## Density and mean nearest-neighbour distance of crystals that contain praseodymium

Table entries give the density and mean nearest-neighbour distance for 8 crystals that contain praseodymium. These values come from SevenNet-l3i5 calculations carried out in SevenNet. The mean atomic mass requires no calculation of the crystal. It is fixed by the composition.

| crystal | structure | density (g/cm³) | mean atomic mass (u) | mean nearest-neighbour distance (Å) |
|---|---|---|---|---|
| BaSrPrSbO6 | F-43m | 6.0 | 58.36 | 2.2496 |
| Pr2TiAlO6 | R-3 | 6.5 | 45.27 | 2.0228 |
| PrAl2Au2 | P4/nmm | 9.4 | 117.76 | 2.7308 |
| Sr2PrSbO6 | Fm-3m | 5.6 | 53.39 | 2.2366 |
| BaLiPrTeO6 | F-43m | 6.4 | 50.88 | 2.1379 |
| PrGa3Pt | I-4m2 | 9.2 | 109.03 | 2.6834 |
| Pr2O3 | P-3m1 | 6.8 | 65.96 | 2.4193 |
| Ba2PrSbO6 | Fm-3m | 6.4 | 63.33 | 2.2621 |

The mean nearest-neighbour distance ranges from 2.0228 Å for Pr2TiAlO6 to 2.7308 Å for PrAl2Au2. Sorting the crystals by mean atomic mass gives exactly the same order as sorting them by mean nearest-neighbour distance.